# Calculated minimum optical phonon frequency and density of crystals that contain yttrium

The table lists minimum optical phonon frequency and density for 11 crystals that contain yttrium, calculated with SevenNet-0 in SevenNet 0.13.0.

```json
[
  {"crystal": "Y2Al3BN6", "structure": "Cm", "min. optical phonon at Γ (cm⁻¹)": -531.58, "density (g/cm³)": 4.2},
  {"crystal": "KYZn6P5", "structure": "I4mm", "min. optical phonon at Γ (cm⁻¹)": -52.26, "density (g/cm³)": 4.3},
  {"crystal": "Y3NbO7", "structure": "Cmmm", "min. optical phonon at Γ (cm⁻¹)": -173.15, "density (g/cm³)": 5.1},
  {"crystal": "YAgSO", "structure": "I-4m2", "min. optical phonon at Γ (cm⁻¹)": -217.39, "density (g/cm³)": 5.6},
  {"crystal": "Sr2YTaO6", "structure": "Amm2", "min. optical phonon at Γ (cm⁻¹)": 17.82, "density (g/cm³)": 5.8},
  {"crystal": "LaYTi2O6", "structure": "P4/mmm", "min. optical phonon at Γ (cm⁻¹)": -237.53, "density (g/cm³)": 5.8},
  {"crystal": "YAgSO", "structure": "R3m", "min. optical phonon at Γ (cm⁻¹)": 86.21, "density (g/cm³)": 5.8},
  {"crystal": "YScInN3", "structure": "Imm2", "min. optical phonon at Γ (cm⁻¹)": 120.31, "density (g/cm³)": 6.1},
  {"crystal": "LuY2ScO6", "structure": "P3m1", "min. optical phonon at Γ (cm⁻¹)": 63.70, "density (g/cm³)": 6.3},
  {"crystal": "LaYCo4P4", "structure": "C2/m", "min. optical phonon at Γ (cm⁻¹)": 76.55, "density (g/cm³)": 6.6},
  {"crystal": "YPtSb", "structure": "half-Heusler", "min. optical phonon at Γ (cm⁻¹)": 112.89, "density (g/cm³)": 9.3}
]
```

Of all entries, YScInN3 has the highest minimum optical phonon frequency (120.31 cm⁻¹) and Y2Al3BN6 the lowest (-531.58 cm⁻¹). The density is mostly higher where the minimum optical phonon frequency is higher. Against this tendency, the minimum optical phonon frequency of KYZn6P5 exceeds that of LaYTi2O6 (-52.26 cm⁻¹ against -237.53 cm⁻¹), while its density is lower: 4.3 g/cm³ against 5.8 g/cm³. Negative frequencies in the table denote imaginary modes, so the structure is not stable in this form.